The Fermi velocity, degree of spin polarisation near the Fermi level and maximum atomic spin moment given here for 7 crystals of three elements come from PBEsol calculations in GPAW. Structures had been relaxed with LDA before these calculations. Mean atomic mass is derived from composition and is not a calculated result.

```
crystal	structure	mean Fermi velocity (×10⁵ m/s)	degree of spin polarisation (%)	max. spin moment of an atom (μB)	mean atomic mass (u)
MnZnTe2	R3m	2.3	37.8	4.035	93.9
MnSiSb2	P3m1	4.2	37.9	3.275	81.6
ZnCoO2	P3m1	1.3	57.7	2.330	39.1
MnFe2Si	Heusler	1.3	97.4	2.308	48.7
NbCrN2	R-3m	5.2	6.6	1.824	43.2
LiFeS2	P-3m1	1.4	89.4	0.862	31.7
MnCoNi2	C2/m	2.2	24.2	0.831	57.8
```

A higher Fermi velocity tends to go with a lower degree of spin polarisation near the Fermi level. MnSiSb2 and MnCoNi2 run against the tendency. MnSiSb2 has the higher Fermi velocity, 4.2 ×10⁵ m/s against 2.2 ×10⁵ m/s, yet the higher degree of spin polarisation near the Fermi level, 37.9 % against 24.2 %.